### Calculated maximum shift of a host atom and outward shift of the neighbours of point defects in crystals that contain carbon

Below are the maximum shift of a host atom and outward shift of the neighbours of 18 point defects in crystals that contain carbon. All values come from calculations with PBEsol in the unnamed plane-wave code.

| crystal | crystal structure | defect | max. shift of a host atom (Å) | mean outward shift of neighbours (Å) |
|---|---|---|---|---|
| Si4GeC2 | R3m | Si vacancy (site 7 of 8), cell of 41 atoms | 1.67 | 0.41 |
| WSiC2 | R3m | Si-on-C antisite (4-fold site), cell of 28 atoms | 0.73 | 0.34 |
| Si3GeSn2C4 | R3m | Ge-on-C antisite (site 3 of 4), cell of 30 atoms | 0.32 | 0.28 |
| SiC | P6_3mc | Si vacancy (site 2 of 3), cell of 47 atoms | 0.32 | 0.26 |
| Si4SnC5 | R3m | Si vacancy (site 2 of 4), cell of 29 atoms | 0.30 | 0.25 |
| ThAl4C4 | I4/m | Th-on-Al antisite, cell of 27 atoms | 0.32 | 0.20 |
| TaSi3C4 | Cm | C vacancy (site 3 of 4), cell of 23 atoms | 1.50 | 0.19 |
| Si7Ge2SnC6 | Pm | Sn-on-Si antisite (site 7 of 7), cell of 32 atoms | 0.24 | 0.15 |
| Zr2SiC | Pmc2_1 | Si vacancy, cell of 31 atoms | 0.18 | 0.11 |
| Si2GeSnC2 | P3m1 | Ge-on-Si antisite (next to 4 C), cell of 24 atoms | 0.10 | 0.09 |
| TiTaC2 | R-3m | Ti vacancy, cell of 27 atoms | 0.08 | 0.06 |
| ZrHf7CN7 | Cm | N vacancy (site 1 of 7), cell of 31 atoms | 0.08 | 0.04 |
| Hf2CO | R-3m | C vacancy, cell of 27 atoms | 0.13 | 0.00 |
| Nb2GaC | P6_3/mmc | C vacancy, cell of 31 atoms | 0.03 | -0.01 |
| Zr2Al4C5 | R-3m | Al-on-Zr antisite, cell of 44 atoms | 0.07 | -0.02 |
| Ti4Al2WC3 | R3m | W vacancy, cell of 39 atoms | 0.07 | -0.02 |
| W2C | Pbcn | C vacancy, cell of 23 atoms | 0.06 | -0.05 |
| Si4GeC | P3m1 | C vacancy, cell of 23 atoms | 1.32 | -1.32 |

In general, a larger outward shift of the neighbours goes with a larger maximum shift of a host atom in this table. Compare the Ge-on-Si antisite in Si2GeSnC2 and the C vacancy in Si4GeC. Although the outward shift of the neighbours of the Ge-on-Si antisite in Si2GeSnC2 is larger (0.09 Å against -1.32 Å), its maximum shift of a host atom (0.10 Å) is smaller than the 1.32 Å of the C vacancy in Si4GeC. Another exception is the Ge-on-C antisite in Si3GeSn2C4 compared with the C vacancy in TaSi3C4. Although the outward shift of the neighbours of the Ge-on-C antisite in Si3GeSn2C4 is larger (0.28 Å versus 0.19 Å), its maximum shift of a host atom (0.32 Å) is smaller than that of the C vacancy in TaSi3C4 (1.50 Å).